Band gap and transverse speed of sound of crystals that contain selenium

For 11 crystals that contain selenium, the band gap and transverse speed of sound were calculated with BEEF-vdW using VASP, and the results are collected below. The mean atomic mass in the table is not a calculated result. It follows directly from the formula.

| crystal | band gap (eV) | mean atomic mass (u) | transverse speed of sound (km/s) |
|---|---|---|---|
| Al4Cu2AsPSe4 (C222) | 0.9 | 55 | 2.79 |
| TiZnCu2Se2S2 (Fmm2) | 0.4 | 58 | 2.09 |
| Mg2AlAgSe4 (I-42m) | 1.8 | 62 | 2.07 |
| InCuSeS (Pmm2) | 0.0 | 72 | 2.09 |
| InCuSeS (Pm) | 0.0 | 72 | 2.10 |
| BaYSe2F (P4/mmm) | 1.7 | 81 | 2.51 |
| Pb2SeS3 (Fmm2) | 0.2 | 98 | 1.74 |
| Pt4SeS3 (Pm-3m) | 0.0 | 119 | 1.66 |
| Pt2SeS (P4/mmm) | 0.0 | 125 | 1.63 |
| Pt4Se3S (Pm-3m) | 0.0 | 131 | 1.61 |
| PtSe (rock salt) | 0.0 | 137 | 1.60 |

As a rule, the mean atomic mass goes down as the transverse speed of sound goes up, though not in every case. It does not hold for BaYSe2F and Mg2AlAgSe4. Here the crystal with the higher transverse speed of sound, BaYSe2F (2.51 km/s against 2.07 km/s), is also the one whose mean atomic mass is higher (81 u against 62 u). Looking at the transverse speed of sound, PtSe is at the low end of the table with 1.60 km/s and Al4Cu2AsPSe4 at the high end with 2.79 km/s. The 4 crystals that contain platinum have a mean transverse speed of sound of 1.62 km/s, the others one of 2.20 km/s.